Crystals that contain aluminium: band gaps

Take 12 crystals that contain aluminium. Their band gaps were worked out with B3LYP in VASP 6.6.1, and that is what the table shows. The geometries used here come from an earlier relaxation with PBEsol. The mean atomic mass is just the formula worked out, not something the calculations produce.

```
crystal    structure  mean atomic mass (u)  band gap (eV)
Sc2AlGaO6         R3                 28.26            7.0
AlIn2N3         P3m1                 49.77            1.9
YScAlN3         P3m1                 33.81            1.8
Sc5Al3N8        Cmm2                 26.11            2.2
AlInAsP           Pm                 61.92            2.2
ScAlN2          P3m1                 24.99            2.1
Al3P2N          P3m1                 26.15            1.4
AlInO3           R3c                 37.96            4.5
AlIn3N4         P3m1                 53.43            1.8
Sc2AlGaS6         R3                 37.90            2.9
YScAl2O6       P-3m1                 28.38            6.2
Sc2AlGaN4       P3m1                 30.33            4.5
```

- Sc2AlGaO6 comes out with the largest band gap in the table, 7.0 eV, while Al3P2N has the smallest, 1.4 eV.
- Knowing the band gap of a crystal here doesn't tell you much about its mean atomic mass, since the two aren't related in any obvious way.
- The 3 crystals that contain oxygen have a mean band gap of 5.9 eV, while the others average 2.3 eV.